Crystals of space group I4mm that contain oxygen: calculated lattice parameter a and density

The table gives the lattice parameter a and density of 8 crystals of space group I4mm that contain oxygen, all of which I computed at the PET-MAD-S 1.6+D3(BJ) level using UPET 0.3.1.

```
crystal,a (Å),density (g/cm³)
TaSbO5,5.29,4.99
TaNbO5,5.24,4.49
Ca3TaBiO7,3.83,5.44
TaVO5,5.08,4.40
ZrTiPb2O6,5.67,8.07
Ti2SnPbO6,5.42,6.66
BaSrTi2O6,5.56,5.63
TiWO5,5.12,4.32
```

I observe a tendency for the lattice parameter a to increase along with the density, with some exceptions. Compare Ca3TaBiO7 and TaNbO5. The density of Ca3TaBiO7 is higher (5.44 g/cm³ against 4.49 g/cm³), but its lattice parameter a is smaller (3.83 Å against 5.24 Å), contrary to the tendency. Among the crystals, 4 contain tantalum. Their mean lattice parameter a is 4.86 Å, compared with 5.44 Å for the others.

I stress that calculations of this kind cannot tell whether every crystal here can be synthesised. Some are known only on paper.